Each of the 15 films with (11-20) faces in the table was calculated with PBE in VASP, and the columns give the minimum direct gap and ionisation energy that came out.

```
crystal              crystal structure                    film  minimum direct gap (eV)  ionisation energy (eV)
ScAlGaN3(11-20)                   P3m1                   4.6 Å                    0.438                     4.1
AlGaBiSb(11-20)                      –  9 Å, Bi at the surface                    0.724                     4.4
SnPb4Te2Se3(11-20)                 R3m                   8.9 Å                    1.031                     4.7
AlCuO2(11-20)                 P6_3/mmc                   5.8 Å                    1.528                     4.9
CdSnTe2(11-20)                    R-3m                   4.4 Å                    1.324                     4.9
AlBN2(11-20)                         –   9 Å, N at the surface                    2.549                     5.0
CuAuI2(11-20)                     P3m1                   8.9 Å                    1.886                     5.3
AlIn4P5(11-20)                     R3m                   8.3 Å                    1.413                     5.4
AlGa2As3(11-20)                   P3m1                   4.1 Å                    1.771                     5.4
AlB3N4(11-20)                     P3m1                   5.4 Å                    2.575                     5.5
Mg2ZnTe2S(11-20)                  P3m1                   6.5 Å                    2.087                     5.7
Sr3Hg2PbCl12(11-20)                  –  8 Å, Hg at the surface                    2.338                     6.4
Ca2ClF3(11-20)                     R3m                   5.9 Å                    4.990                     6.6
MgSiO3(11-20)                      R-3                   7.2 Å                    3.350                     6.6
BaGeF6(11-20)                     R-3m                  11.2 Å                    5.519                     9.0
```

Among these crystals, ScAlGaN3(11-20) has the lowest ionisation energy, 4.1 eV, while BaGeF6(11-20) has the highest ionisation energy, 9.0 eV. There is a tendency in the table: a larger minimum direct gap mostly comes with a higher ionisation energy. Compare AlBN2(11-20) with AlIn4P5(11-20). Although AlBN2(11-20) has a larger minimum direct gap (2.549 eV versus 1.413 eV), its ionisation energy is lower (5.0 eV versus 5.4 eV). Another exception appears when AlB3N4(11-20) is compared with Sr3Hg2PbCl12(11-20). Although AlB3N4(11-20) has the larger minimum direct gap of the two (2.575 eV versus 2.338 eV), its ionisation energy of 5.5 eV is lower than the value of 6.4 eV found for Sr3Hg2PbCl12(11-20). Of the crystals in the table, 3 contain gallium. Their mean ionisation energy is 4.6 eV, while the others have a mean of 5.8 eV.